Calculations with PBEsol, carried out in SIESTA, provide the minimum direct gap and effective electron mass of the 6 crystals that contain germanium listed below. The calculations were performed on structures that had been relaxed beforehand with r2SCAN.

\begin{tabular}{lrr}
\hline
crystal & minimum direct gap (eV) & electron mass (mₑ) \\
\hline
ZrSi3Ge2N8 (Pm) & 2.4 & 0.66 \\
YNbSiGeO8 (I-4m2) & 2.9 & 2.42 \\
Zr3Ge3N8 (R3) & 2.3 & 1.62 \\
ZrTiGe2O6 (Pmm2) & 2.1 & 0.47 \\
ZrSi2GeO8 (C2) & 4.6 & 0.68 \\
ZrSiGe2O6 (Pmm2) & 2.2 & 0.38 \\
\hline
\end{tabular}

In general, crystals with a larger minimum direct gap also have a larger effective electron mass, although the relation is not strict. This does not hold for ZrSi3Ge2N8 and Zr3Ge3N8. The minimum direct gap is 2.4 eV for ZrSi3Ge2N8 and 2.3 eV for Zr3Ge3N8, whereas the effective electron mass is 0.66 mₑ for ZrSi3Ge2N8 and 1.62 mₑ for Zr3Ge3N8, so that the effective electron mass of ZrSi3Ge2N8 is smaller. At 4.6 eV, the minimum direct gap of ZrSi2GeO8 is the largest in this set. That of ZrTiGe2O6, at 2.1 eV, is the smallest.